Calculated density, density of states near the Fermi level and volume per atom for crystals of space group I-4m2

Calculated values of the density, density of states near the Fermi level and volume per atom for 13 crystals of space group I-4m2 are collected in the table. The calculations used LDA in SIESTA. Only the formula is needed for the mean atomic mass, so it does not depend on the calculations.

<table>
<tr><th>crystal</th><th>density (g/cm³)</th><th>mean atomic mass (u)</th><th>DOS within 0.2 eV of the Fermi level (states/eV per atom)</th><th>volume per atom (Å³)</th></tr>
<tr><td>ZrTiSe4</td><td>5.444</td><td>76</td><td>0.28</td><td>23.13</td></tr>
<tr><td>Ti2AlPd3I2</td><td>7.231</td><td>87</td><td>0.87</td><td>19.97</td></tr>
<tr><td>Al3AsN2</td><td>3.789</td><td>31</td><td>0.09</td><td>13.43</td></tr>
<tr><td>YCoCuP2</td><td>6.669</td><td>55</td><td>0.31</td><td>13.61</td></tr>
<tr><td>CoPtB2</td><td>12.703</td><td>69</td><td>0.27</td><td>9.01</td></tr>
<tr><td>AlCuAu2</td><td>13.736</td><td>121</td><td>0.23</td><td>14.64</td></tr>
<tr><td>AlPd3Bi2I2</td><td>8.844</td><td>127</td><td>0.40</td><td>23.89</td></tr>
<tr><td>ScInGeTe4</td><td>6.131</td><td>106</td><td>0.39</td><td>28.74</td></tr>
<tr><td>AlCuRu2</td><td>9.514</td><td>73</td><td>0.95</td><td>12.77</td></tr>
<tr><td>Ti2AlPd3Cl2</td><td>6.136</td><td>64</td><td>0.57</td><td>17.35</td></tr>
<tr><td>RbMn2AsSe</td><td>4.540</td><td>70</td><td>0.83</td><td>25.55</td></tr>
<tr><td>NbVO4</td><td>4.947</td><td>35</td><td>0.62</td><td>11.63</td></tr>
<tr><td>CoPdB2</td><td>8.902</td><td>47</td><td>0.29</td><td>8.72</td></tr>
</table>

In most cases, a crystal with a larger volume per atom also has a higher mean atomic mass. Against this tendency, RbMn2AsSe has a larger volume per atom than AlCuAu2 (25.55 Å³ against 14.64 Å³) and still a lower mean atomic mass (70 u against 121 u). Compare Al3AsN2 and CoPtB2 as well. The volume per atom of Al3AsN2 (13.43 Å³) is larger than that of CoPtB2 (9.01 Å³), while the mean atomic mass of Al3AsN2 is lower, with 31 u against 69 u. Splitting the table, the 3 crystals that contain cobalt give a mean volume per atom of 10.45 Å³ and the remaining ones 19.11 Å³. The volume per atom ranges from 8.72 Å³ for CoPdB2 to 28.74 Å³ for ScInGeTe4.